The table below lists surface energy and minimum direct gap for 12 films that contain nitrogen, calculated with LDA in GPAW.

\begin{tabular}{lrrrr}
\hline
crystal & crystal structure & film & surface energy (J/m²) & minimum direct gap (eV) \\
\hline
Si3N4(0001) & P6\_3/m & 5.8 Å & 3.01 & 2.3 \\
YScAlN3(11-20) & P3m1 & 4.7 Å & 2.76 & 0.6 \\
AlN(10-10) & wurtzite & 16.1 Å & 2.48 & 2.9 \\
InAlN2(110) & I-42d & 8.2 Å & 2.12 & 1.1 \\
Sc2AlIn3N6(010) & C2/m & 9.5 Å & 2.09 & 0.6 \\
CuPN2(110) & I-42d & 7.7 Å & 1.97 & 1.7 \\
MgGeN2(100) & Pna2\_1 & 13.7 Å & 1.97 & 1.6 \\
ZnGeN2(100) & Pna2\_1 & 5.4 Å & 1.82 & 1.6 \\
ScAlN2(11-20) & P-6m2 & 5.2 Å & 1.73 & 1.0 \\
B3PN2(100) & Imm2 & 6.9 Å & 1.45 & 1.6 \\
ScInN2(110) & P4/mmm & 9.0 Å & 1.19 & 0.7 \\
B2PN(11-20) & R3m & 5.8 Å & 0.35 & 1.1 \\
\hline
\end{tabular}

The 4 crystals that contain scandium have a mean minimum direct gap of 0.7 eV. The others have a mean of 1.7 eV. Within this set, the surface energy gives no clear indication of the minimum direct gap.